### Computed band gap, volume per atom and effective electron mass across crystals of space group P4mm

Collected here are the band gap, volume per atom and effective electron mass of 11 crystals of space group P4mm, as obtained from PBEsol calculations in VASP.

```
crystal     band gap (eV)  volume per atom (Å³)  electron mass (mₑ)
TaGaPb2N4           0.502                 14.66                0.19
Sr2TiPbO6           0.777                 14.06                0.31
Na2Zn2CS            0.883                 16.41                0.16
NaBiO2              1.038                 15.30                0.34
Ba2TiPbO6           1.103                 14.36                0.44
K3TaNb2O9           1.525                 12.75                0.40
Ba2SrTi3O9          1.780                 12.47                0.58
BaSrZrSnO6          2.503                 14.06                0.32
CaHfO3              3.630                 13.59                0.61
Ba2IBrF2            4.177                 26.81                0.49
Ba2BrClF2           4.934                 23.51                0.53
```

The effective electron mass spans from 0.16 mₑ for Na2Zn2CS up to 0.61 mₑ for CaHfO3. In most cases, a crystal with a larger effective electron mass also has a larger band gap. For Ba2TiPbO6 and BaSrZrSnO6 the tendency does not hold. With 0.44 mₑ, the effective electron mass of Ba2TiPbO6 is larger than the 0.32 mₑ of BaSrZrSnO6, yet its band gap, 1.103 eV, is smaller than 2.503 eV. Likewise, Ba2SrTi3O9 has a larger effective electron mass than Ba2IBrF2 (0.58 mₑ versus 0.49 mₑ), while its band gap is smaller, with 1.780 eV for Ba2SrTi3O9 against 4.177 eV for Ba2IBrF2. Averaged over the 5 crystals that contain barium, the effective electron mass is 0.47 mₑ. For the remaining crystals the mean is 0.34 mₑ.

These calculations leave open whether each crystal can be made. Several may exist only on paper.